Calculated net spin moment per atom and density for crystals that contain iridium

Here are 14 crystals that contain iridium. The columns show net spin moment per atom and density. These are calculated values. The method is PBEsol, and the program is Quantum ESPRESSO. The mean atomic mass comes straight from the chemical formula. It is not part of the calculations.

```json
[
  {"crystal": "LiIrF6", "structure": "R-3", "net moment per atom (μB)": 0.25, "mean atomic mass (u)": 39.1, "density (g/cm³)": 5.019},
  {"crystal": "Ba2SrIrO6", "structure": "Fm-3m", "net moment per atom (μB)": 0.28, "mean atomic mass (u)": 65.0, "density (g/cm³)": 6.972},
  {"crystal": "Na2IrO3", "structure": "C2/m", "net moment per atom (μB)": 0.17, "mean atomic mass (u)": 47.7, "density (g/cm³)": 7.005},
  {"crystal": "Ba3Mn2IrO9", "structure": "R3m", "net moment per atom (μB)": 0.07, "mean atomic mass (u)": 57.2, "density (g/cm³)": 7.302},
  {"crystal": "Ca2Ir2O5", "structure": "P4/mmm", "net moment per atom (μB)": 0.17, "mean atomic mass (u)": 60.5, "density (g/cm³)": 7.775},
  {"crystal": "V2IrRuO6", "structure": "R3", "net moment per atom (μB)": 0.30, "mean atomic mass (u)": 49.1, "density (g/cm³)": 8.146},
  {"crystal": "Sr2Ir2O5", "structure": "P4/mmm", "net moment per atom (μB)": 0.18, "mean atomic mass (u)": 71.1, "density (g/cm³)": 8.777},
  {"crystal": "Ti4FeCoIr2", "structure": "R-3m", "net moment per atom (μB)": 0.28, "mean atomic mass (u)": 86.3, "density (g/cm³)": 10.422},
  {"crystal": "VIr3O6", "structure": "R3", "net moment per atom (μB)": 0.20, "mean atomic mass (u)": 72.4, "density (g/cm³)": 11.322},
  {"crystal": "Co7Ir", "structure": "P-6m2", "net moment per atom (μB)": 1.48, "mean atomic mass (u)": 75.6, "density (g/cm³)": 11.341},
  {"crystal": "Co3Ir", "structure": "R-3m", "net moment per atom (μB)": 1.38, "mean atomic mass (u)": 92.3, "density (g/cm³)": 13.123},
  {"crystal": "Co3Ir", "structure": "P-6m2", "net moment per atom (μB)": 1.33, "mean atomic mass (u)": 92.3, "density (g/cm³)": 13.171},
  {"crystal": "FeIr2Sn", "structure": "Heusler", "net moment per atom (μB)": 0.93, "mean atomic mass (u)": 139.7, "density (g/cm³)": 15.524},
  {"crystal": "Mn2Au3Ir3", "structure": "P-4m2", "net moment per atom (μB)": 0.93, "mean atomic mass (u)": 159.7, "density (g/cm³)": 17.878}
]
```

Among these crystals, Co7Ir has the largest net spin moment per atom. Ba3Mn2IrO9 has the smallest one. Compare the net spin moment per atom with the density. Crystals with a larger net spin moment per atom mostly have a higher density too. This is a tendency, not a rule. Not every pair fits. LiIrF6 has the larger net spin moment per atom, 0.25 μB compared with 0.17 μB for Ca2Ir2O5. Its density, 5.019 g/cm³, is lower than the 7.775 g/cm³ of Ca2Ir2O5.

Not all of these crystals may be possible to make. Calculations of this kind cannot tell. Some are known only on paper.